I used SIESTA with LDA to calculate the net spin moment per atom and density of states near the Fermi level for 9 crystals that contain silicon. The table gives the values I obtained. All structures were taken from an earlier relaxation with PBE. I added the mean atomic mass for comparison. It is taken from the formula and is not an output of the calculations.

```
crystal        structure  mean atomic mass (u)  net moment per atom (μB)  DOS within 0.2 eV of the Fermi level (states/eV per atom)
Fe2Si              P-3m1                 46.59                       0.7                                                      0.697
CoRuSi2             P2_1                 54.04                       0.0                                                      0.831
Fe6SiGe           P4/mmm                 54.47                       1.6                                                      0.874
Co6SiGe           P4/mmm                 56.79                       0.4                                                      1.647
HfCoNiSi2          I-4m2                 70.46                       0.0                                                      0.789
VWSi2             Pmc2_1                 72.74                       0.0                                                      0.899
V2GaAg4Si           R-3m                 78.90                       0.6                                                      0.988
GaFe2Ag4Si          R-3m                 80.12                       0.8                                                      1.218
HfCoSi      half-Heusler                 88.50                       0.2                                                      1.686
```

The mean net spin moment per atom is 1.0 μB among the 3 crystals that contain iron and 0.2 μB among those that do not. As far as this table shows, the net spin moment per atom does not follow the density of states near the Fermi level in any obvious way.